Mean nearest-neighbour distances of crystals that contain gallium

The values of mean nearest-neighbour distances shown here for 15 crystals that contain gallium were obtained from calculations with PBEsol, run in Quantum ESPRESSO 7.5. The mean atomic mass in the table comes from the formula of each crystal rather than from the calculations.

| crystal | mean nearest-neighbour distance (Å) | mean atomic mass (u) |
|---|---|---|
| GaAlN2 (P-6m2) | 1.911 | 31.18 |
| Al5GaAsPN4 (P3) | 1.981 | 30.55 |
| ScAlGaInN4 (Imma) | 2.124 | 39.06 |
| Ga3As2N (Cmc2_1) | 2.130 | 62.17 |
| Al2Ga3Sb3N2 (Imm2) | 2.160 | 65.64 |
| Ga2BAs3 (P3m1) | 2.259 | 62.50 |
| YGa7P8 (P3m1) | 2.379 | 51.55 |
| AlGa7As5P3 (Cm) | 2.392 | 61.41 |
| Al2GaSbP2 (P3m1) | 2.405 | 51.23 |
| La2AlGaNi8 (P-6m2) | 2.497 | 70.34 |
| Ga4In2Sb4AsP (P3m1) | 2.555 | 91.79 |
| GaIn4As5 (R3m) | 2.578 | 90.36 |
| Al4GaSb5 (Imm2) | 2.657 | 78.65 |
| GaInAgPt (F-43m) | 2.819 | 121.87 |
| GaTlSb2 (P4/mmm) | 3.213 | 129.41 |

As a rule, though not without exceptions, the mean atomic mass is higher for crystals whose mean nearest-neighbour distance is larger. The comparison of Al2GaSbP2 with Al2Ga3Sb3N2 runs against the tendency: the mean nearest-neighbour distance of Al2GaSbP2 is larger (2.405 Å against 2.160 Å), whereas its mean atomic mass is lower (51.23 u against 65.64 u). Here, too, the tendency does not hold. For YGa7P8, the mean nearest-neighbour distance is larger than for Ga3As2N (2.379 Å and 2.130 Å), whereas the mean atomic mass is lower (51.55 u and 62.17 u).